Calculated distance to the site's neighbours and change in volume per atom of niobium-doped crystals that contain sulfur

For 8 niobium-doped crystals that contain sulfur, the distance to the site's neighbours and change in volume per atom were calculated with PBEsol, using the unnamed code, and are collected in the following table.

| crystal | crystal structure | defect | mean distance to neighbours (Å) | change in volume (%) |
|---|---|---|---|---|
| CuInS2 | I-42d | Nb-doped, cell of 32 atoms | 2.3903 | −0.7 |
| TaAgS3 | Cmcm | Nb-doped, cell of 30 atoms | 2.5473 | 0.0 |
| ZnS | P6_3mc | Nb-doped, cell of 32 atoms | 2.4164 | 1.4 |
| Zr2HfSnS2O6 | Fmm2 | Nb-doped, cell of 24 atoms | 1.9276 | −1.6 |
| BaTiS4 | C2/c | Nb-doped, cell of 48 atoms | 2.4639 | 0.2 |
| Cu2ZnSnS4 | I-42m | Nb-doped, cell of 32 atoms | 2.3353 | −0.7 |
| Ta3S5 | P1 | Nb-doped, cell of 32 atoms | 2.4427 | 0.2 |
| TiS2 | I4_1/amd | Nb-doped, cell of 24 atoms | 2.4418 | −0.4 |

The distance to the site's neighbours and the change in volume per atom broadly rise together: the crystals with a larger distance to the site's neighbours mostly have a larger change in volume per atom. This does not hold for Nb-doped TaAgS3 and Nb-doped ZnS. The distance to the site's neighbours of Nb-doped TaAgS3 is larger (2.5473 Å against 2.4164 Å), but its change in volume per atom is smaller, at 0.0 % against 1.4 %. The largest change in volume per atom in the table is found for Nb-doped ZnS (1.4 %), and the smallest for Nb-doped Zr2HfSnS2O6 (−1.6 %).